We calculated the maximum atomic spin moment and gap between filled and empty levels of 14 point defects in crystals that contain aluminium with PBE0, using VASP 6.6.1, and collected the results in the table below. For the structures, we relied on a prior relaxation with PBEsol.

\begin{tabular}{lrrrr}
\hline
crystal & crystal structure & defect & max. spin moment of an atom (μB) & gap between filled and empty levels (eV) \\
\hline
AlAs & Pa-3 & As vacancy, cell of 31 atoms & 0.1 & 0.00 \\
Al2GaIn3P6 & P3m1 & In vacancy (site 1 of 3), cell of 35 atoms & 0.1 & 0.00 \\
Al3Sb2P & Imm2 & 6.67\% Si & 0.1 & 1.05 \\
AlInSbP & P3m1 & Al-on-P antisite, cell of 36 atoms & 0.1 & 0.73 \\
MgAl2C2 & P-3m1 & Sn-doped, cell of 30 atoms & 0.1 & 0.00 \\
ZnAl2Te2Se2 & C2 & 10\% Si & 0.1 & 0.97 \\
Y3Al2InN6 & P31m & 16.7\% O & 0.2 & 0.00 \\
Al4GaP5 & Cm & P vacancy (site 2 of 5), cell of 29 atoms & 0.2 & 1.15 \\
AlP & zinc blende & Al vacancy, cell of 53 atoms & 0.3 & 1.78 \\
Al5GaN6 & P31m & 16.7\% C & 0.3 & 0.00 \\
ScAl3O6 & R3 & Ge-doped, cell of 40 atoms & 0.4 & 2.15 \\
ScAlGa2N4 & P-42m & 25\% C & 0.4 & 2.38 \\
Al3InN4 & Cm & Al vacancy (site 2 of 3), cell of 31 atoms & 0.5 & 1.51 \\
Zn2Al3GaO8 & Cm & Zn vacancy (site 1 of 2), cell of 27 atoms & 0.5 & 1.32 \\
\hline
\end{tabular}

There is a tendency for a larger maximum atomic spin moment to come with a larger gap between filled and empty levels, with some exceptions. One exception is Al5GaN6 with 16.7% C compared with Al3Sb2P with 6.67% Si: Al5GaN6 with 16.7% C has the larger maximum atomic spin moment of the two (0.3 μB against 0.1 μB), yet its gap between filled and empty levels is smaller (0.00 eV against 1.05 eV).